### Progress table: outward shift of the neighbours, gap between filled and empty levels and maximum shift of a host atom of point defects in crystals that contain oxygen

The table below lists the outward shift of the neighbours, gap between filled and empty levels and maximum shift of a host atom I have calculated so far for 10 point defects in crystals that contain oxygen, using PBEsol in VASP.

| crystal | crystal structure | defect | mean outward shift of neighbours (Å) | gap between filled and empty levels (eV) | max. shift of a host atom (Å) |
|---|---|---|---|---|---|
| SiGeO4 | P2_1 | Si-on-Ge antisite, cell of 24 atoms | -0.121 | 4.410 | 0.14 |
| MgZn2O3 | I-4m2 | O vacancy (next to 2 Mg and 2 Zn), cell of 29 atoms | -0.107 | 1.888 | 0.26 |
| Mg2ZnO3 | Cc | O vacancy (site 3 of 3), cell of 35 atoms | -0.102 | 1.948 | 0.23 |
| SiO2 | P4_2/mnm | O vacancy, cell of 23 atoms | -0.051 | 3.594 | 0.08 |
| Zr2SiGeO8 | P-4m2 | Zr vacancy, cell of 23 atoms | -0.034 | 0.126 | 0.41 |
| NaLiTa2O6 | R3 | Na vacancy, cell of 39 atoms | 0.023 | 0.000 | 0.36 |
| Li2TiO3 | C2/c | Li-on-Ti antisite, cell of 36 atoms | 0.092 | 0.000 | 0.16 |
| ZrTi3O8 | Cm | Zr-on-Ti antisite (site 2 of 3), cell of 36 atoms | 0.095 | 2.400 | 0.13 |
| CeHfO4 | C2/c | Ce-on-Hf antisite, cell of 24 atoms | 0.127 | 2.017 | 0.26 |
| NaSbO2 | C2/c | Sb vacancy, cell of 31 atoms | 0.555 | 0.000 | 1.19 |

I see a general tendency for a larger gap between filled and empty levels to go with a smaller maximum shift of a host atom. The trend does not hold for the O vacancy in MgZn2O3 and the Li-on-Ti antisite in Li2TiO3. Although the gap between filled and empty levels of the O vacancy in MgZn2O3 is larger (1.888 eV compared with 0.000 eV), its maximum shift of a host atom of 0.26 Å is larger than the 0.16 Å of the Li-on-Ti antisite in Li2TiO3. The Sb vacancy in NaSbO2 comes out with the largest maximum shift of a host atom in the table, 1.19 Å, while the smallest maximum shift of a host atom, 0.08 Å, belongs to the O vacancy in SiO2.